This page gathers minimum direct gap and formation energy for 8 crystals that contain phosphorus. None of these numbers are measured. They come from PBE calculations run in Quantum ESPRESSO 7.5. We list the mean atomic mass for reference. It is obtained from the formula alone.

| crystal | structure | minimum direct gap (eV) | mean atomic mass (u) | formation energy (eV/atom) |
|---|---|---|---|---|
| Al2In3Sb3P2 | Imm2 | 0.17 | 82.57 | -0.172 |
| Al2AsP | P2_1/m | 0.45 | 39.96 | -0.284 |
| Al3Ga3Sb3As2P | P31m | 0.16 | 69.68 | -0.271 |
| Al3Ga2As2P3 | Cm | 1.72 | 46.32 | -0.503 |
| AlGa4P5 | Cm | 1.82 | 46.07 | -0.470 |
| Ga4P3F3 | C2 | 0.74 | 42.88 | -1.048 |
| Al2GaAs2P | Cm | 1.58 | 50.75 | -0.478 |
| Ga6AsP5 | R3 | 1.15 | 54.01 | -0.403 |

Crystals with a higher formation energy tend to have a smaller minimum direct gap, though not in every case. The tendency does not hold for AlGa4P5 and Ga4P3F3. The formation energy of AlGa4P5 is -0.470 eV/atom and that of Ga4P3F3 is -1.048 eV/atom, but the minimum direct gap of AlGa4P5 (1.82 eV) is larger than that of Ga4P3F3 (0.74 eV).